Band gaps for a set of crystals that contain selenium

For 10 crystals that contain selenium, the band gaps were calculated with EV93, using VASP 6.6.1, and are given below. Before these calculations, all structures had been relaxed with r2SCAN. The mean atomic mass was taken from the formula and was not calculated.

\begin{tabular}{lrrr}
\hline
crystal & structure & mean atomic mass (u) & band gap (eV) \\
\hline
ZnPb3Se4 & Pm-3m & 125 & 0.00 \\
Au2GeSe3 & Imm2 & 117 & 0.00 \\
Cu2GeSe3 & Imm2 & 73 & 0.00 \\
ZnSe & rock salt & 72 & 0.00 \\
Zr2Hf2SeS7 & Cm & 70 & 0.72 \\
Li2GeSe3 & Imm2 & 54 & 1.01 \\
MgSe & rock salt & 52 & 2.11 \\
Zr2V2SeS7 & Cm & 49 & 0.00 \\
WSeO6 & R-3 & 45 & 1.65 \\
SeO3 & R-3c & 32 & 1.08 \\
\hline
\end{tabular}

Where the band gap was larger, the mean atomic mass was usually lower. Zr2Hf2SeS7 and Zr2V2SeS7 went against this. With a band gap of 0.72 eV, Zr2Hf2SeS7 exceeded Zr2V2SeS7, at 0.00 eV, yet the mean atomic mass of Zr2Hf2SeS7 was 70 u and thus higher than the 49 u of Zr2V2SeS7.